The table lists 7 crystals that contain aluminium with their isotopically pure lattice thermal conductivity at 300 K and density. We calculate all values with r2SCAN in the unnamed plane-wave code.

| crystal | structure | lattice thermal conductivity at 300 K, single isotopes (W/(m K)) | density (g/cm³) |
|---|---|---|---|
| Al4GaAs5 | I-4 | 47 | 4.01 |
| Al3InP4 | Pmm2 | 32 | 3.06 |
| Al2In3As5 | I-4m2 | 16 | 4.92 |
| AlGaIn4N6 | P3m1 | 54 | 6.33 |
| Al4GaN5 | I-4 | 107 | 3.88 |
| Al5Sb2As3 | Imm2 | 38 | 3.95 |
| InAlN2 | Pmn2_1 | 66 | 5.53 |

Al3InP4 shows the lowest density, 3.06 g/cm³. AlGaIn4N6 shows the highest, 6.33 g/cm³. The isotopically pure lattice thermal conductivity at 300 K neither rises nor falls in any clear way with the density here. Compare Al4GaN5 with Al5Sb2As3. The density is almost equal (3.88 g/cm³ and 3.95 g/cm³). The isotopically pure lattice thermal conductivity at 300 K is not (107 W/(m K) and 38 W/(m K)).